Calculated minimum optical phonon frequency, estimated Vickers hardness, Poisson's ratio and elastic constant C44 for crystals that contain silicon

Listed are 10 crystals that contain silicon. For each, minimum optical phonon frequency, estimated Vickers hardness, Poisson's ratio and elastic constant C44 were calculated with SevenNet-l3i5, using SevenNet 0.13.0.

| crystal | min. optical phonon at Γ (cm⁻¹) | estimated Vickers hardness (GPa) | Poisson's ratio | C44 (GPa) |
|---|---|---|---|---|
| Si3Sn5 (P3m1) | 25.5 | 2.41 | 0.360 | 13.58 |
| SiGe2Sn3 (P3m1) | 32.9 | 2.49 | 0.364 | 14.82 |
| Si7Sn9 (P3m1) | 17.6 | 2.75 | 0.340 | 15.09 |
| Si3Ge3Sn2 (P3m1) | 41.3 | 3.79 | 0.311 | 22.14 |
| Si7Sn5 (P3m1) | 31.9 | 3.98 | 0.304 | 23.98 |
| Si7Ge5 (P3m1) | 48.4 | 6.19 | 0.286 | 37.87 |
| Si9C (I-4m2) | 109.1 | 7.20 | 0.294 | 61.10 |
| SiC (wurtzite) | 236.4 | 18.54 | 0.261 | 103.87 |
| Si4SnC5 (I-4) | 199.1 | 18.58 | 0.234 | 176.35 |
| Si7GeC8 (R3m) | 81.9 | 18.86 | 0.247 | 107.10 |

In most cases, the higher the elastic constant C44, the higher the estimated Vickers hardness. The tendency does not hold for Si4SnC5 compared with Si7GeC8. Although Si4SnC5 has the higher elastic constant C44 (176.35 GPa, against 107.10 GPa for Si7GeC8), its estimated Vickers hardness of 18.58 GPa is lower than the 18.86 GPa of Si7GeC8. Elastic constant C44: maximum 176.35 GPa for Si4SnC5, minimum 13.58 GPa for Si3Sn5. Mean elastic constant C44: 112.11 GPa for the 4 crystals that contain carbon, 21.25 GPa for the rest.